### Crystals that contain germanium: bulk modulus and elastic constant C13

The table below lists the bulk modulus and elastic constant C13 of 16 crystals that contain germanium, calculated with LDA in the unnamed plane-wave code. The mean atomic mass is not a calculated result. It follows directly from the formula.

```json
[
  {"crystal": "LuNbSiGeO8", "structure": "I-4m2", "bulk modulus (GPa)": 224.18, "mean atomic mass (u)": 41.4, "C13 (GPa)": 149},
  {"crystal": "LaNbSiGeO8", "structure": "I-4m2", "bulk modulus (GPa)": 200.27, "mean atomic mass (u)": 38.4, "C13 (GPa)": 137},
  {"crystal": "WGe2", "structure": "I4/mmm", "bulk modulus (GPa)": 200.03, "mean atomic mass (u)": 109.7, "C13 (GPa)": 101},
  {"crystal": "MgGeO3", "structure": "R-3", "bulk modulus (GPa)": 191.05, "mean atomic mass (u)": 29.0, "C13 (GPa)": 94},
  {"crystal": "TaGeC2", "structure": "P6_3mc", "bulk modulus (GPa)": 188.35, "mean atomic mass (u)": 69.4, "C13 (GPa)": 102},
  {"crystal": "LaNbGe2O8", "structure": "I-4m2", "bulk modulus (GPa)": 188.17, "mean atomic mass (u)": 42.1, "C13 (GPa)": 128},
  {"crystal": "Ti2Pt2SiGe", "structure": "P-4m2", "bulk modulus (GPa)": 182.91, "mean atomic mass (u)": 97.8, "C13 (GPa)": 152},
  {"crystal": "Mn3Ge2Sn", "structure": "P6/mmm", "bulk modulus (GPa)": 152.86, "mean atomic mass (u)": 71.5, "C13 (GPa)": 85},
  {"crystal": "Si3GeSnC3", "structure": "P3m1", "bulk modulus (GPa)": 145.09, "mean atomic mass (u)": 39.0, "C13 (GPa)": 89},
  {"crystal": "LaCo2Ge", "structure": "R-3m", "bulk modulus (GPa)": 113.31, "mean atomic mass (u)": 82.4, "C13 (GPa)": 68},
  {"crystal": "Si2Ge3C", "structure": "I-4m2", "bulk modulus (GPa)": 103.42, "mean atomic mass (u)": 47.7, "C13 (GPa)": 68},
  {"crystal": "Si3Ge", "structure": "P-4m2", "bulk modulus (GPa)": 90.74, "mean atomic mass (u)": 39.2, "C13 (GPa)": 60},
  {"crystal": "Li8GeO6", "structure": "P6_3cm", "bulk modulus (GPa)": 87.64, "mean atomic mass (u)": 14.9, "C13 (GPa)": 51},
  {"crystal": "GeTe", "structure": "R3m", "bulk modulus (GPa)": 47.39, "mean atomic mass (u)": 100.1, "C13 (GPa)": 28},
  {"crystal": "GeO2", "structure": "P4_12_12", "bulk modulus (GPa)": 19.50, "mean atomic mass (u)": 34.9, "C13 (GPa)": 11},
  {"crystal": "Cs2GeI5Br", "structure": "I4mm", "bulk modulus (GPa)": 17.99, "mean atomic mass (u)": 117.0, "C13 (GPa)": 14}
]
```

The highest elastic constant C13 in the table belongs to Ti2Pt2SiGe (152 GPa), the lowest to GeO2 (11 GPa). There is a clear tendency in the table. Crystals whose bulk modulus is higher usually have an elastic constant C13 that is higher. Not every pair follows this. For WGe2 and Ti2Pt2SiGe the bulk modulus is 200.03 GPa and 182.91 GPa, and the elastic constant C13 is 101 GPa and 152 GPa, so WGe2 has the higher bulk modulus but the lower elastic constant C13.